## Films that contain palladium compared by mean nearest-neighbour distance and surface energy

Calculations with PBEsol in VASP 6.6.1 supplied the mean nearest-neighbour distance and surface energy for the 8 films that contain palladium listed here.

```
crystal          crystal structure   film  mean nearest-neighbour distance (Å)  surface energy (J/m²)
PdIrGe(100)                 P4/nmm  9.6 Å                               2.4424                   1.60
BaPd2As2(100)               I4/mmm  8.9 Å                               2.6250                   0.76
Ni3Pd(010)                  P2_1/m  3.6 Å                               2.3729                   2.27
PdTe2(11-20)             CdI2 type  8.1 Å                               2.6414                   0.76
PdPtSnSb(11-20)               P3m1  6.2 Å                               2.6325                   1.07
NiPdGe(100)                 P4/nmm  9.0 Å                               2.3794                   1.76
MnCoNiPd(110)                 Pmm2  6.4 Å                               2.4420                   1.95
PdPtSi2(100)                Pmn2_1  5.3 Å                               2.3826                   1.65
```

Where the surface energy is higher, the mean nearest-neighbour distance is generally smaller. One departure from the rule concerns PdPtSnSb(11-20) and BaPd2As2(100). Although PdPtSnSb(11-20) has the higher surface energy (1.07 J/m², compared with 0.76 J/m²), its mean nearest-neighbour distance of 2.6325 Å is larger than the 2.6250 Å of BaPd2As2(100). The mean nearest-neighbour distance ranges from 2.3729 Å for Ni3Pd(010) to 2.6414 Å for PdTe2(11-20).